Degree of spin polarisation near the Fermi level, mean nearest-neighbour distance and net spin moment per atom of crystals that contain vanadium from calculation

Using Quantum ESPRESSO with PBEsol, we calculated the degree of spin polarisation near the Fermi level, mean nearest-neighbour distance and net spin moment per atom of 10 crystals that contain vanadium, and the results are collected in the table. Values of mean atomic mass follow from the formula alone.

```
crystal	structure	degree of spin polarisation (%)	mean nearest-neighbour distance (Å)	mean atomic mass (u)	net moment per atom (μB)
NaVSe2	R-3m	100	2.65	58	0.50
V2CdSnO6	R3	100	1.94	43	0.20
LaVO3	R-3c	98	2.06	48	0.40
VIn3O6	R3	96	2.04	49	0.19
V2Ge2Te5	P-3m1	96	2.79	98	0.46
Li3VTe4	Pm-3m	78	2.95	73	0.52
VPt3	Cu3Au type	72	2.73	159	0.31
HfV	WC type	46	2.84	115	0.53
VMnSb2	P-3m1	30	2.67	87	1.06
VPb2	P6_222	16	2.96	155	0.42
```

Mean atomic mass and mean nearest-neighbour distance tend to rise together here: where the mean atomic mass is higher, the mean nearest-neighbour distance is usually larger too. For VPt3 (mean atomic mass 159 u, mean nearest-neighbour distance 2.73 Å) and Li3VTe4 (mean atomic mass 73 u, mean nearest-neighbour distance 2.95 Å), the tendency fails: the higher mean atomic mass belongs to VPt3, yet its mean nearest-neighbour distance is smaller. Values of mean nearest-neighbour distance range from 1.94 Å for V2CdSnO6 up to 2.96 Å for VPb2.